Listed below are 9 films with (010) faces together with their ionisation energy, band gap and electron affinity. These values were obtained from LDA calculations in SIESTA 5.4.2. The crystal structures used here had previously been relaxed with r2SCAN.

```
crystal             crystal structure    film  ionisation energy (eV)  band gap (eV)  electron affinity (eV)
Ag2SO4(010)                      Fddd  14.2 Å                   6.287          1.194                    5.09
MgCd4Te4S(010)                     Cm   9.1 Å                   5.717          1.678                    4.04
Na2CuF4(010)                   P2_1/c  13.8 Å                   5.358          0.511                    4.85
CuAsS(010)                       Pnma   5.6 Å                   5.141          0.938                    4.20
Li3AlGa2Se3S3(010)                 Cm   5.5 Å                   5.045          1.462                    3.58
Sc2GeTe3Se(010)                  Imm2   8.7 Å                   4.725          0.288                    4.44
TlAgTe(010)                      Pnma   7.3 Å                   4.627          0.624                    4.00
ScAlN2(010)                    Pna2_1   3.4 Å                   4.483          2.305                    2.18
SnPb4S5(010)                     Immm   8.7 Å                   4.478          0.736                    3.74
```

At 6.287 eV, the ionisation energy of Ag2SO4(010) is the highest in this set. That of SnPb4S5(010), at 4.478 eV, is the lowest. The data indicate that ionisation energy and electron affinity tend to increase together. A higher ionisation energy is mostly accompanied by a larger electron affinity.

The tendency is not followed by MgCd4Te4S(010) and Sc2GeTe3Se(010). Here MgCd4Te4S(010) has the higher ionisation energy, 5.717 eV compared with 4.725 eV, while its electron affinity of 4.04 eV is smaller than the value of 4.44 eV for Sc2GeTe3Se(010). A further exception concerns Li3AlGa2Se3S3(010) and TlAgTe(010): Li3AlGa2Se3S3(010) has the higher ionisation energy (5.045 eV against 4.627 eV), yet its electron affinity (3.58 eV) is smaller than that of TlAgTe(010) (4.00 eV). For ScAlN2(010) and SnPb4S5(010), the ionisation energy differs only slightly (4.483 eV against 4.478 eV), whereas the electron affinity differs markedly (2.18 eV against 3.74 eV).